**Computed values for crystals of space group Pmm2 that contain tin: densities**

Calculations with r2SCAN, performed in the unnamed code, provide the densities of 20 crystals of space group Pmm2 that contain tin, which are shown in the table. The mean atomic mass is derived from the composition given by the formula, not from any calculation.

| crystal | mean atomic mass (u) | density (g/cm³) |
|---|---|---|
| VGeSnC | 63.6 | 5.687 |
| Ba2TiSnO6 | 53.7 | 6.583 |
| BaSrTiSnO6 | 48.8 | 6.161 |
| In3Cu2Au2Sn | 123.0 | 10.464 |
| TiSnPb2O6 | 67.7 | 8.490 |
| SrTiSnPbO6 | 55.7 | 7.124 |
| Ni3Ag3Sn2 | 92.1 | 9.759 |
| In3Cu2Ag2Sn | 100.8 | 8.592 |
| SrCaTiSnO6 | 39.0 | 5.126 |
| Hf3SiGe2Sn2O16 | 50.1 | 7.522 |
| Zn6GeSn | 73.0 | 6.946 |
| SrSn2PbO6 | 62.8 | 7.683 |
| Ge7Sn | 78.4 | 5.362 |
| HfSi3Ge2Sn2O16 | 37.6 | 6.340 |
| CuAg5Sn2 | 105.0 | 9.647 |
| Ni3Cu3Sn2 | 75.5 | 9.524 |
| SiSn4C3 | 67.4 | 5.888 |
| CuAg2Sn | 99.5 | 9.541 |
| InCu6Sn | 76.9 | 8.541 |
| Ni3Pd3Sn2 | 91.6 | 10.546 |

The mean atomic mass and the density tend to rise together: most crystals with a higher mean atomic mass also have a higher density. Not every pair follows this rule. With 78.4 u against 50.1 u, Ge7Sn has a higher mean atomic mass than Hf3SiGe2Sn2O16, but its density is lower: 5.362 g/cm³ compared with 7.522 g/cm³.

Despite its heavier atoms, Ge7Sn has the lower density. Each atom of Ge7Sn takes up 24.3 Å³, while each atom of Hf3SiGe2Sn2O16 takes up 11.1 Å³, and this difference accounts for the result. Among the crystals in the table, Ni3Pd3Sn2 has the highest density, at 10.546 g/cm³, and SrCaTiSnO6 the lowest, at 5.126 g/cm³. A similar mean atomic mass does not guarantee a similar density. For Ge7Sn the two values are 78.4 u and 5.362 g/cm³, and for InCu6Sn they are 76.9 u and 8.541 g/cm³.